The table below lists the minimum direct gap and surface energy of 9 films with (11-20) faces, all calculated with PBE+D4 in CP2K.

| crystal | crystal structure | film | minimum direct gap (eV) | surface energy (J/m²) |
|---|---|---|---|---|
| ZnCdTe2(11-20) | P3m1 | 6.8 Å | 2.07 | 0.3 |
| GaInSbN(11-20) | P3m1 | 3.9 Å | 1.35 | 0.4 |
| CdSe(11-20) | wurtzite | 10.8 Å | 1.44 | 0.4 |
| Cd2HgSeS2(11-20) | P3m1 | 8.4 Å | 1.27 | 0.4 |
| CaCdF4(11-20) | R-3m | 3.8 Å | 4.24 | 0.6 |
| Li4SeS(11-20) | R-3m | 6.2 Å | 2.91 | 0.6 |
| AlGaInAs3(11-20) | P3m1 | 4.1 Å | 1.88 | 0.7 |
| B2SbAs(11-20) | R3m | 3.5 Å | 1.56 | 1.2 |
| BP(11-20) | wurtzite | 4.8 Å | 0.79 | 2.2 |

Comparing the surface energy and the minimum direct gap column, we find no clear trend between them. In this set, no crystal has a surface energy above that of BP(11-20) (2.2 J/m²), and none has one below that of ZnCdTe2(11-20) (0.3 J/m²).